### Summary of lattice parameter c, density and mean nearest-neighbour distance for crystals of space group Cmmm that contain fluorine

The following table contains calculated values of the lattice parameter c, density and mean nearest-neighbour distance for 8 crystals of space group Cmmm that contain fluorine. The calculations were performed in SIESTA with PW91. It should be kept in mind that the mean atomic mass follows from the composition and was not calculated.

```
crystal	c (Å)	density (g/cm³)	mean nearest-neighbour distance (Å)	mean atomic mass (u)
Sb3O7F	3.885	5.669	2.0286	45
Nb3O7F	3.871	5.000	1.9824	37
Ta3O7F	3.869	8.251	1.9812	61
CuSbF4	3.719	4.773	2.1416	44
MgPdF4	3.420	4.412	2.0634	34
VPF	3.060	3.732	2.1512	34
TaPF	2.764	7.731	2.2995	77
NbPF	2.751	4.755	2.3038	48
```

The density ranges from 3.732 g/cm³ for VPF to 8.251 g/cm³ for Ta3O7F. As a rule, though not without exceptions, the crystals with the higher density are also those with the higher mean atomic mass. One exception is Nb3O7F, compared with NbPF. Although the density of Nb3O7F is higher (5.000 g/cm³ against 4.755 g/cm³), its mean atomic mass (37 u) is lower than that of NbPF (48 u). The lower density of NbPF relative to Nb3O7F, despite its heavier atoms, is explained by volume. Each atom of NbPF occupies 16.633 Å³, compared with 12.370 Å³ in Nb3O7F. Substituting one element by its heavier group neighbours increases the density step by step (VPF 3.732 g/cm³, NbPF 4.755 g/cm³, TaPF 7.731 g/cm³).